Below are 8 crystals that contain arsenic. For each one, VASP calculations at the PBEsol level give the minimum direct gap, density and volume per atom shown.

```
crystal            minimum direct gap (eV)  density (g/cm³)  volume per atom (Å³)
BaLi2MgAsPO8 (P3)                      4.3              4.2                  11.6
Al2BAs3 (I-4m2)                        0.8              4.1                  19.6
Ga4As3P (Amm2)                         0.7              5.0                  22.0
CaGa2As2 (P2_1/c)                      1.1              5.0                  22.1
Ga3InAs2P2 (Cm)                        0.7              4.9                  22.6
Na3AsSe3 (R3c)                         1.9              3.7                  24.4
Ga3SbAs2 (C2)                          0.2              5.4                  24.5
InAgAsCl (R3m)                         0.2              5.1                  27.3
```

- In general, a larger minimum direct gap goes with a smaller volume per atom in this table.
- Compare Na3AsSe3 and Ga4As3P: the minimum direct gap is 1.9 eV for Na3AsSe3 and 0.7 eV for Ga4As3P, while the volume per atom is 24.4 Å³ and 22.0 Å³. So Na3AsSe3 has the larger minimum direct gap but a larger volume per atom.
- Of all entries, InAgAsCl shows the largest volume per atom (27.3 Å³) and BaLi2MgAsPO8 the smallest (11.6 Å³).
- Averaged over the 3 crystals that contain phosphorus, the volume per atom comes to 18.7 Å³. The other crystals give a mean of 23.6 Å³.

Calculations like these leave open whether every crystal in the list can be made, and some of them exist only on paper.